The values below are calculated, not measured. They give the mean nearest-neighbour distance and surface energy of 19 films with (010) faces, from PET-OMat-S runs in UPET.

```json
[
  {"crystal": "Y3Ru(010)", "crystal structure": "Pnma", "film": "13.6 Å", "mean nearest-neighbour distance (Å)": 2.8045, "surface energy (J/m²)": 0.77},
  {"crystal": "TaAl(010)", "crystal structure": "Cmmm", "film": "14.8 Å", "mean nearest-neighbour distance (Å)": 2.8041, "surface energy (J/m²)": 1.87},
  {"crystal": "ScGe(010)", "crystal structure": "Cmcm", "film": "10.0 Å", "mean nearest-neighbour distance (Å)": 2.7538, "surface energy (J/m²)": 0.91},
  {"crystal": "WMo(010)", "crystal structure": "Imma", "film": "6.7 Å", "mean nearest-neighbour distance (Å)": 2.6776, "surface energy (J/m²)": 3.04},
  {"crystal": "VPt2(010)", "crystal structure": "Immm", "film": "9.6 Å", "mean nearest-neighbour distance (Å)": 2.6569, "surface energy (J/m²)": 2.54},
  {"crystal": "CuPdSn2(010)", "crystal structure": "Pnnm", "film": "3.5 Å", "mean nearest-neighbour distance (Å)": 2.6286, "surface energy (J/m²)": 0.73},
  {"crystal": "MnW(010)", "crystal structure": "Cmmm", "film": "12.8 Å", "mean nearest-neighbour distance (Å)": 2.5801, "surface energy (J/m²)": 2.81},
  {"crystal": "GaInAsP(010)", "crystal structure": "Pmc2_1", "film": "7.2 Å", "mean nearest-neighbour distance (Å)": 2.4962, "surface energy (J/m²)": 0.48},
  {"crystal": "Nb3AsP2(010)", "crystal structure": "Imm2", "film": "5.1 Å", "mean nearest-neighbour distance (Å)": 2.4862, "surface energy (J/m²)": 2.33},
  {"crystal": "TiIrSi2(010)", "crystal structure": "P2_1/m", "film": "8.0 Å", "mean nearest-neighbour distance (Å)": 2.4280, "surface energy (J/m²)": 1.31},
  {"crystal": "Fe6Co5Ni(010)", "crystal structure": "Cmmm", "film": "5.9 Å", "mean nearest-neighbour distance (Å)": 2.4159, "surface energy (J/m²)": 2.32},
  {"crystal": "FeCo(010)", "crystal structure": "P2_1/m", "film": "11.8 Å", "mean nearest-neighbour distance (Å)": 2.4031, "surface energy (J/m²)": 2.34},
  {"crystal": "Mn2Fe3(010)", "crystal structure": "Fmmm", "film": "5.9 Å", "mean nearest-neighbour distance (Å)": 2.3933, "surface energy (J/m²)": 2.45},
  {"crystal": "PdPtSi2(010)", "crystal structure": "Pmc2_1", "film": "6.1 Å", "mean nearest-neighbour distance (Å)": 2.3786, "surface energy (J/m²)": 1.72},
  {"crystal": "NiPdSiGe(010)", "crystal structure": "Pmc2_1", "film": "12.1 Å", "mean nearest-neighbour distance (Å)": 2.3773, "surface energy (J/m²)": 1.29},
  {"crystal": "AlGa2P3(010)", "crystal structure": "Imm2", "film": "17.5 Å", "mean nearest-neighbour distance (Å)": 2.3675, "surface energy (J/m²)": 0.74},
  {"crystal": "Al2Ga2AsP3(010)", "crystal structure": "Cm", "film": "7.9 Å", "mean nearest-neighbour distance (Å)": 2.3668, "surface energy (J/m²)": 0.76},
  {"crystal": "Ni2SiGe(010)", "crystal structure": "P2_1/m", "film": "10.1 Å", "mean nearest-neighbour distance (Å)": 2.2902, "surface energy (J/m²)": 1.50},
  {"crystal": "Sc3InN4(010)", "crystal structure": "P2_1/m", "film": "8.1 Å", "mean nearest-neighbour distance (Å)": 2.1356, "surface energy (J/m²)": 2.29}
]
```

Of all crystals here, Y3Ru(010) has the largest mean nearest-neighbour distance. Its value is 2.8045 Å. The smallest mean nearest-neighbour distance belongs to Sc3InN4(010), with 2.1356 Å. No clear pattern connects the surface energy with the mean nearest-neighbour distance in this table.